**Calculated values of maximum shift of a host atom and density of states near the Fermi level for iridium vacancies in crystals that contain silicon**

Calculations with r2SCAN in the unnamed code were carried out for 7 iridium vacancies in crystals that contain silicon. The resulting maximum shift of a host atom and density of states near the Fermi level are summarized in the table.

```json
[
  {"crystal": "ThIr2Si2", "crystal structure": "P4/nmm", "defect": "Ir vacancy (4-fold site), cell of 29 atoms", "max. shift of a host atom (Å)": 0.08, "DOS within 0.4 eV of the Fermi level (states/eV per atom)": 0.48},
  {"crystal": "Sc4Ir7Si6", "crystal structure": "Im-3m", "defect": "Ir vacancy (6-fold site), cell of 33 atoms", "max. shift of a host atom (Å)": 0.10, "DOS within 0.4 eV of the Fermi level (states/eV per atom)": 0.44},
  {"crystal": "La2CuIr4Si3", "crystal structure": "P-4m2", "defect": "Ir vacancy (site 1 of 3), cell of 29 atoms", "max. shift of a host atom (Å)": 0.11, "DOS within 0.4 eV of the Fermi level (states/eV per atom)": 0.53},
  {"crystal": "ZrTaIr2Si2", "crystal structure": "Pmn2_1", "defect": "Ir vacancy (site 2 of 2), cell of 23 atoms", "max. shift of a host atom (Å)": 0.15, "DOS within 0.4 eV of the Fermi level (states/eV per atom)": 0.48},
  {"crystal": "Pd2PtIrSi4", "crystal structure": "Pm", "defect": "Ir vacancy, cell of 31 atoms", "max. shift of a host atom (Å)": 0.19, "DOS within 0.4 eV of the Fermi level (states/eV per atom)": 0.21},
  {"crystal": "Pt3IrSi4", "crystal structure": "Pm", "defect": "Ir vacancy, cell of 31 atoms", "max. shift of a host atom (Å)": 0.20, "DOS within 0.4 eV of the Fermi level (states/eV per atom)": 0.19},
  {"crystal": "LaIrSi3", "crystal structure": "I4mm", "defect": "Ir vacancy, cell of 24 atoms", "max. shift of a host atom (Å)": 0.26, "DOS within 0.4 eV of the Fermi level (states/eV per atom)": 0.32}
]
```

In most cases, the maximum shift of a host atom is smaller where the density of states near the Fermi level is higher. An exception to this tendency is provided by the Ir vacancy in La2CuIr4Si3 and the Ir vacancy in ThIr2Si2: the Ir vacancy in La2CuIr4Si3 has the higher density of states near the Fermi level of the two (0.53 states/eV per atom against 0.48 states/eV per atom), yet its maximum shift of a host atom (0.11 Å) is larger than that of the Ir vacancy in ThIr2Si2 (0.08 Å). The density of states near the Fermi level is highest for the Ir vacancy in La2CuIr4Si3 (0.53 states/eV per atom) and lowest for the Ir vacancy in Pt3IrSi4 (0.19 states/eV per atom).